Table of maximum zone-centre phonon frequency without LO shift and volume per atom: crystals of three elements

Listed below are 10 crystals of three elements together with their maximum zone-centre phonon frequency without LO shift and volume per atom. The values come from PET-OMAD-S calculations performed in UPET.

```
crystal  structure  max. phonon at Γ, no LO shift (cm⁻¹)  volume per atom (Å³)
InBC      P6_3/mmc                                   972                12.276
VInO4     I4_1/amd                                   901                12.191
YSc6N7        R-3m                                   650                11.577
Ta2CN       P4/mmm                                   604                10.690
GaBSb2         R3m                                   544                22.773
NaSnN       P6_3mc                                   533                17.356
InBSb2         R3m                                   517                25.147
AlGa3P4       P3m1                                   434                20.206
Pb2SeS        R-3m                                   179                27.052
TlAsI4        Cmmm                                   171                41.065
```

In general, the volume per atom falls as the maximum zone-centre phonon frequency without LO shift rises, though not in every case. InBC and Ta2CN run counter to this tendency. InBC has the higher maximum zone-centre phonon frequency without LO shift of the two, 972 cm⁻¹ against 604 cm⁻¹, but a larger volume per atom, 12.276 Å³ against 10.690 Å³. Averaged over the 3 crystals that contain nitrogen, the volume per atom is 13.208 Å³. The remaining crystals average 22.959 Å³.